Surface energy and work function across films with (001) faces

These are calculated values, not measured ones: surface energy and work function for 21 films with (001) faces, computed with PBEsol using VASP.

| crystal | crystal structure | film | surface energy (J/m²) | work function (eV) |
|---|---|---|---|---|
| FeGe(001) | P2_13 | 11.5 Å | 1.73 | 4.5 |
| Mo(001) | bcc | 4.7 Å | 3.79 | 4.1 |
| GaIn3Bi4(001) | I-42m | 9.8 Å | 0.26 | 4.4 |
| Ta3V2C5(001) | Immm | 23.0 Å | 3.78 | 4.2 |
| BeAu(001) | P2_13 | 4.7 Å | 1.25 | 4.8 |
| CuAuSn2(001) | Pnnm | 6.4 Å | 0.93 | 4.5 |
| Zr2Ag(001) | I4/mmm | 11.9 Å | 2.45 | 3.8 |
| TaAs2(001) | C2/m | 6.7 Å | 2.06 | 5.0 |
| Fe2Co(001) | Fmmm | 17.8 Å | 2.83 | 4.9 |
| AlAu2(001) | I4/mmm | 13.1 Å | 1.47 | 4.9 |
| Zr2HfN3(001) | Immm | 9.6 Å | 2.77 | 2.8 |
| ScB12(001) | Fm-3m | 11.1 Å | 3.97 | 5.5 |
| Al2CuAu(001) | P2_1/m | 12.6 Å | 1.60 | 4.6 |
| HfNi(001) | Cmcm | 6.0 Å | 2.30 | 4.0 |
| TiIrSi2(001) | P2_1/m | 18.1 Å | 2.10 | 4.9 |
| CoCu(001) | P2/m | 18.2 Å | 2.01 | 5.0 |
| TaGaAs(001) | C2 | 11.3 Å | 1.76 | 4.2 |
| RhAs2(001) | P2_1/c | 11.2 Å | 1.20 | 4.8 |
| Ta2V(001) | Fmmm | 13.3 Å | 2.47 | 4.9 |
| Y(001) | fcc | 9.9 Å | 1.05 | 2.7 |
| IrAs2(001) | P2_1/c | 8.5 Å | 1.36 | 4.9 |

The surface energy ranges from 0.26 J/m² for GaIn3Bi4(001) up to 3.97 J/m² for ScB12(001). I could not find a consistent link between the surface energy and the work function in these data. Split the table into the 4 crystals that contain gold and the others: the mean surface energy is 1.31 J/m² for the first group and 2.23 J/m² for the second.